For 14 crystals of space group P4/mmm, the volume per atom, bulk modulus and shear modulus listed here come from calculations with SevenNet-0, carried out in SevenNet.

<table>
<tr><th>crystal</th><th>volume per atom (Å³)</th><th>bulk modulus (GPa)</th><th>shear modulus (GPa)</th></tr>
<tr><td>GaFe6Sn</td><td>13.0</td><td>153.6</td><td>60.73</td></tr>
<tr><td>Al2CoRu</td><td>12.7</td><td>194.2</td><td>55.78</td></tr>
<tr><td>NaBi</td><td>29.2</td><td>22.7</td><td>7.73</td></tr>
<tr><td>NaInSe</td><td>33.1</td><td>10.3</td><td>6.53</td></tr>
<tr><td>BaAl2SnO6</td><td>11.2</td><td>170.9</td><td>29.20</td></tr>
<tr><td>TaRhIr2</td><td>15.0</td><td>306.6</td><td>62.30</td></tr>
<tr><td>Sr2TiNbS6</td><td>21.9</td><td>61.2</td><td>24.67</td></tr>
<tr><td>BaSrPb2O6</td><td>16.2</td><td>100.6</td><td>41.98</td></tr>
<tr><td>Sr2IrSnO6</td><td>13.4</td><td>145.0</td><td>64.45</td></tr>
<tr><td>CaYSbS</td><td>27.6</td><td>52.4</td><td>24.67</td></tr>
<tr><td>FeNi6Pt</td><td>11.5</td><td>211.3</td><td>57.38</td></tr>
<tr><td>CaNb2PbO6</td><td>13.5</td><td>165.4</td><td>53.39</td></tr>
<tr><td>Sr2CoNiO5</td><td>12.8</td><td>99.1</td><td>39.78</td></tr>
<tr><td>TiAl2Cu</td><td>14.9</td><td>120.8</td><td>39.39</td></tr>
</table>

Broadly speaking, a larger volume per atom goes hand in hand with a lower bulk modulus in this table. The trend does not always hold. TaRhIr2 has a larger volume per atom than Sr2CoNiO5 (15.0 Å³ against 12.8 Å³), yet its bulk modulus is higher: 306.6 GPa compared with 99.1 GPa.

Of all the crystals listed, NaInSe has the largest volume per atom, namely 33.1 Å³, and BaAl2SnO6 the smallest, namely 11.2 Å³. The 5 crystals in the table that contain oxygen have a mean volume per atom of 13.4 Å³, compared with 19.9 Å³ for the rest. A near tie in volume per atom (15.0 Å³ for TaRhIr2, 14.9 Å³ for TiAl2Cu) does not carry over to the bulk modulus, which is 306.6 GPa for TaRhIr2 and 120.8 GPa for TiAl2Cu.